## Table of volume per atom, Poisson's ratio and bulk modulus for crystals that contain magnesium

For 14 crystals that contain magnesium, the volume per atom, Poisson's ratio and bulk modulus were calculated with MACE-MPA-0, using MACE, and are given in the following table.

| crystal | volume per atom (Å³) | Poisson's ratio | bulk modulus (GPa) |
|---|---|---|---|
| MgSc2In2CdO8 (Pm) | 13.8 | 0.350 | 117.4 |
| Mg2InTlH6 (P4/mmm) | 12.7 | 0.263 | 39.4 |
| MgNi2Te3 (P6_322) | 21.2 | 0.365 | 68.1 |
| Mg3Ag (Immm) | 20.4 | 0.343 | 44.4 |
| CaMgSe2 (C2/m) | 28.5 | 0.343 | 41.2 |
| Mg8ZnCdO10 (C2/m) | 10.1 | 0.240 | 146.6 |
| MgIn2SnO6 (P-6m2) | 13.2 | 0.401 | 138.5 |
| Mg2GeSnO6 (Cm) | 12.2 | 0.308 | 114.9 |
| MgCdGe2As4 (P222_1) | 26.0 | 0.340 | 54.5 |
| Mg4ZrSnO8 (F-43m) | 11.8 | 0.307 | 135.7 |
| RbMg2AsSe (I-4m2) | 32.6 | 0.406 | 31.3 |
| Mg3CoO4 (Pm) | 12.2 | 0.331 | 126.1 |
| MgTi2ZnO6 (Cm) | 12.0 | 0.302 | 107.0 |
| Na4MgZnSi2O8 (P1) | 13.2 | 0.289 | 71.8 |

With respect to the Poisson's ratio, the extremes are RbMg2AsSe at 0.406 and Mg8ZnCdO10 at 0.240. A higher Poisson's ratio goes, as a rule, with a larger volume per atom. Of MgIn2SnO6 and MgCdGe2As4, it is MgIn2SnO6 that has the higher Poisson's ratio (0.401, against 0.340 for MgCdGe2As4). Its volume per atom, however, is smaller: 13.2 Å³ against 26.0 Å³. For MgIn2SnO6 and RbMg2AsSe, nearly equal values of Poisson's ratio (0.401, 0.406) are accompanied by clearly different values of volume per atom (13.2 Å³, 32.6 Å³).